Below are calculated values for 9 films with (10-10) faces. The table gives the work function, mean nearest-neighbour distance and surface energy, computed with LDA in SIESTA 5.4.2.

```
crystal        crystal structure    film  work function (eV)  mean nearest-neighbour distance (Å)  surface energy (J/m²)
Pb(10-10)                    hcp  14.9 Å                3.77                               3.3326                  0.458
Al(10-10)               P6_3/mmc  12.4 Å                3.99                               2.7853                  1.066
CuSn(10-10)            NiAs type  14.3 Å                4.39                               2.5439                  1.242
In3Ni2(10-10)              P-3m1   7.5 Å                4.42                               2.5087                  1.711
NiSb(10-10)            NiAs type   6.9 Å                4.78                               2.4940                  1.336
NiS(10-10)             NiAs type   8.8 Å                5.38                               2.2813                  0.930
TaN(10-10)                 P-62m   7.5 Å                4.12                               2.0638                  3.353
TiO(10-10)                 P-62m  11.4 Å                3.23                               1.9908                  2.593
WN(10-10)               wurtzite   7.6 Å                4.40                               1.9649                  1.923
```

The surface energy and the mean nearest-neighbour distance tend to move in opposite directions. A higher surface energy usually comes with a smaller mean nearest-neighbour distance. Compare CuSn(10-10) with NiS(10-10). The surface energy is 1.242 J/m² for CuSn(10-10) and 0.930 J/m² for NiS(10-10). The mean nearest-neighbour distance is 2.5439 Å for CuSn(10-10) and 2.2813 Å for NiS(10-10), so it is larger for the crystal with the higher surface energy.